I calculated the volume per atom and density of 13 crystals of two elements with LAK in VASP, and the table below lists the results. Mean atomic masses follow from the formulas and are given here only for comparison.

<table>
<tr><th>crystal</th><th>volume per atom (Å³)</th><th>density (g/cm³)</th><th>mean atomic mass (u)</th></tr>
<tr><td>LiSi (Fd-3m)</td><td>13.9</td><td>2.08</td><td>17.5</td></tr>
<tr><td>GaN (wurtzite)</td><td>11.8</td><td>5.90</td><td>41.9</td></tr>
<tr><td>BAs (zinc blende)</td><td>14.1</td><td>5.05</td><td>42.9</td></tr>
<tr><td>ZnS (zinc blende)</td><td>20.3</td><td>3.98</td><td>48.7</td></tr>
<tr><td>GaP (wurtzite)</td><td>21.0</td><td>3.98</td><td>50.3</td></tr>
<tr><td>ZrO (P4/mmm)</td><td>15.7</td><td>5.67</td><td>53.6</td></tr>
<tr><td>Ti3In (Fm-3m)</td><td>18.9</td><td>5.69</td><td>64.6</td></tr>
<tr><td>NiTc (WC type)</td><td>13.1</td><td>9.90</td><td>77.8</td></tr>
<tr><td>TaCo3 (Cu3Au type)</td><td>12.6</td><td>11.80</td><td>89.4</td></tr>
<tr><td>GaSb (zinc blende)</td><td>30.6</td><td>5.19</td><td>95.7</td></tr>
<tr><td>HfCo (CsCl type)</td><td>16.7</td><td>11.82</td><td>118.7</td></tr>
<tr><td>TlSn (P4/mmm)</td><td>32.9</td><td>8.14</td><td>161.5</td></tr>
<tr><td>HfOs (CsCl type)</td><td>17.5</td><td>17.46</td><td>184.4</td></tr>
</table>

In this set the density is lowest for LiSi (2.08 g/cm³) and highest for HfOs (17.46 g/cm³). On the whole, the density is higher where the mean atomic mass is higher. Compare GaP with GaN: the first has the higher mean atomic mass (50.3 u against 41.9 u) and still the lower density (3.98 g/cm³ against 5.90 g/cm³). I find GaP less dense than GaN even though its atoms are heavier. This comes from the volume per atom, which is 21.0 Å³ for GaP and 11.8 Å³ for GaN.